Calculated effective hole mass and effective electron mass across crystals that contain silicon

We computed effective hole mass and effective electron mass with PBE in CP2K for 8 crystals that contain silicon, and the table gives the results. Before these calculations, the crystal structures were relaxed with a different method, LDA. The mean atomic mass simply comes from the formula and is not an output of the calculations.

```
crystal             mean atomic mass (u)  hole mass (mₑ)  electron mass (mₑ)
Si2N2O (Cmc2_1)                     20.0            2.39               0.479
SiGeN2O (Cm)                        28.9            2.68               0.472
Zr3Si5C8 (P-4)                      31.9            0.68               0.440
Si5SnC6 (P3m1)                      27.6            0.62               0.427
Hf3TiSi2C6 (P31m)                   59.3            0.62               0.369
HfSiGeSnO8 (I-4m2)                  43.8            2.21               0.346
HfSi4GeN8 (R3m)                     34.0            0.68               0.345
SiGeSn2O8 (Cmm2)                    38.8            1.55               0.242
```

The largest effective electron mass in the table belongs to Si2N2O (0.479 mₑ), the smallest to SiGeSn2O8 (0.242 mₑ). As a rule, crystals with a larger effective electron mass here have a lower mean atomic mass, though not every pair follows it. Look at Hf3TiSi2C6 and HfSi4GeN8 to see that the rule is not strict: Hf3TiSi2C6 has a larger effective electron mass (0.369 mₑ against 0.345 mₑ), but a higher mean atomic mass (59.3 u against 34.0 u). The 3 crystals that contain tin have a mean effective electron mass of 0.338 mₑ, and the others one of 0.421 mₑ.

These calculations say nothing about whether every crystal here can actually be made. Some are known only on paper.